## Computed density, density of states near the Fermi level and volume per atom, crystals that contain antimony

For 9 crystals that contain antimony, the density, density of states near the Fermi level and volume per atom below were calculated with PBEsol in the unnamed code. The mean atomic mass needs no calculation of the crystal. The formula gives it.

```
crystal	structure	density (g/cm³)	DOS within 0.2 eV of the Fermi level (states/eV per atom)	volume per atom (Å³)	mean atomic mass (u)
Mg6CuSb	Amm2	3.274	0.318	21.00	41
Sc2Sb	P4/nmm	5.229	0.875	22.40	71
GaSbPN	Pm	5.299	0.118	18.52	59
Ba2Sb	I4/mmm	5.364	0.696	40.91	132
Al2In3SbN4	Cm	5.955	0.146	16.07	58
Ti3Sb	P6_3/mmc	6.437	1.357	17.11	66
AlBiSbAs	R3m	7.253	0.515	24.76	108
TmZrSb	I4/mmm	8.529	3.891	24.78	127
Ag3AuPb3Sb	Pmm2	11.042	0.362	23.76	158
```

Crystals with a larger volume per atom mostly have a higher mean atomic mass. Compare Mg6CuSb and Ti3Sb: Mg6CuSb has the larger volume per atom (21.00 Å³, 17.11 Å³), but the lower mean atomic mass (41 u, 66 u). Ba2Sb has the largest volume per atom in the table, 40.91 Å³. Al2In3SbN4 has the smallest volume per atom, 16.07 Å³.